# Crystals of four elements, computed transverse speed of sound and elastic constant C33

Below are transverse speed of sound and elastic constant C33 of 11 crystals of four elements. The values come from rigid-ion Morse calculations run in LAMMPS 22 Jul 2025. The mass column is derived from the formula alone.

```
crystal,transverse speed of sound (km/s),C33 (GPa),mean atomic mass (u)
Ba3ZrSn2O9 (P-3m1),3.72,285,58.98
BaCaTiO4 (I4mm),3.00,174,41.32
Sr2ZrSnO6 (P4/mmm),4.10,349,48.12
MgTi2CoO6 (R3),4.18,262,27.50
Mg4Zn3NiO8 (P3m1),2.81,142,30.00
Nd2TiZnO6 (P4/mmm),3.55,225,49.77
Li2ZrSiO5 (P4/nmm),5.14,337,23.69
Mg4ScAlO7 (P6_3/mmc),3.92,262,21.63
SrCaZr2O6 (P4/mmm),4.56,415,40.61
Zn2SiSnO6 (R-3),2.73,265,37.35
Sr3ZrTiO7 (I4mm),3.80,239,42.83
```

SrCaZr2O6 has the highest elastic constant C33, 415 GPa. Mg4Zn3NiO8 has the lowest, 142 GPa. A higher elastic constant C33 generally goes with a higher transverse speed of sound, though not in every case. An exception: Zn2SiSnO6 has a higher elastic constant C33 than Nd2TiZnO6 (265 GPa, 225 GPa), while its transverse speed of sound of 2.73 km/s is lower than the 3.55 km/s of Nd2TiZnO6. Compare Mg4ScAlO7 and Zn2SiSnO6: elastic constant C33 nearly equal at 262 GPa and 265 GPa, transverse speed of sound well apart at 3.92 km/s and 2.73 km/s. Mean elastic constant C33: 325 GPa for the 5 crystals that contain zirconium, 222 GPa for the rest. Calculations of this kind leave open whether each crystal can be made. Some of them exist only on paper.